The table lists the outward shift of the neighbours, defect formation energy and maximum shift of a host atom of 14 point defects in crystals that contain phosphorus, calculated with PBE in VASP 6.6.1.

```
crystal      crystal structure                                                                                      defect  mean outward shift of neighbours (Å)  defect formation energy (eV)  max. shift of a host atom (Å)
Ga3In2As2P3                 Cm                                         P vacancy (next to 1 Ga and 3 In), cell of 29 atoms                                 -0.21                         2.368                           0.44
Al3GaPN3                  P3m1                                         N vacancy (next to 1 Al and 3 Ga), cell of 31 atoms                                 -0.17                         2.573                           0.45
Ga2In3As2P3                R3m                                  Ga-on-In antisite (next to 3 As and 1 P), cell of 30 atoms                                 -0.14                        -0.400                           0.16
GaP                   wurtzite                       P vacancy, −1.5% biaxial strain in the (0001) plane, cell of 35 atoms                                 -0.14                         3.168                           0.38
Al2InP3                   Pmm2                                                   P vacancy (site 4 of 4), cell of 23 atoms                                 -0.13                         4.302                           0.17
GaAlP2                   P-4m2                                           Al-on-Ga antisite (site 1 of 2), cell of 24 atoms                                  0.00                        -0.399                           0.00
TaWMo2P4                    Cm                                          P vacancy (next to 3 Mo and 3 W), cell of 23 atoms                                  0.03                         3.136                           0.07
Ga4AsPN2                  P3m1                                                          Ga-on-P antisite, cell of 32 atoms                                  0.06                         1.715                           0.20
AlGaPN                     R3m                                                          Ga-on-P antisite, cell of 28 atoms                                  0.10                         2.805                           0.20
Al4AsP3                   Amm2                                                         Al-on-As antisite, cell of 32 atoms                                  0.10                         3.807                           0.13
Al2AsP                   P-4m2                                                         As-on-Al antisite, cell of 32 atoms                                  0.14                         2.400                           0.18
GaB5PN5                   P3m1                                                   B vacancy (site 2 of 5), cell of 47 atoms                                  0.17                         3.675                           0.22
GaBP2                      R3m  P vacancy (next to 3 B and 1 Ga), +1% biaxial strain in the (0001) plane, cell of 27 atoms                                  0.23                         3.160                           0.61
Hg2PBr                     R3m                                                          Br-on-P antisite, cell of 28 atoms                                  0.27                        -1.781                           0.71
```

The outward shift of the neighbours ranges from -0.21 Å for the P vacancy in Ga3In2As2P3 up to 0.27 Å for the Br-on-P antisite in Hg2PBr. Across the table, the maximum shift of a host atom and the outward shift of the neighbours vary without a clear connection. The 3 crystals that contain indium have a mean outward shift of the neighbours of -0.16 Å, the others 0.07 Å. All defects are neutral, and their energies refer to atoms exchanged with the pure elements.